# Crystals of space group P6_3mc that contain selenium and their computed lattice parameter a and density

Below are lattice parameter a and density of 9 crystals of space group P6_3mc that contain selenium. They come from SevenNet-l3i5+D3(BJ) calculations run in SevenNet. No calculation was needed for the mean atomic mass. The formula gives it.

```
crystal  a (Å)  mean atomic mass (u)  density (g/cm³)
MoSeS    3.214                 68.99              6.2
Ga2SeS   3.693                 62.62              4.5
GaSe     3.773                 74.35              5.0
GaInSe2  3.913                 85.62              5.3
ZnSe     4.000                 72.18              5.3
ZnHgSe2  4.164                105.98              6.8
In2TeSe  4.174                109.05              5.5
MgHgSe2  4.291                 95.71              5.7
HgCdSe2  4.351                117.74              6.7
```

The lattice parameter a ranges from 3.214 Å for MoSeS to 4.351 Å for HgCdSe2. As a tendency, a larger lattice parameter a goes with a higher mean atomic mass. One exception involves Ga2SeS and MoSeS. Of the two, Ga2SeS has the larger lattice parameter a, 3.693 Å to 3.214 Å. Its mean atomic mass, at 62.62 u, is lower than the 68.99 u of MoSeS. Averaged over the 3 crystals that contain mercury, the lattice parameter a is 4.269 Å. The remaining crystals give 3.795 Å.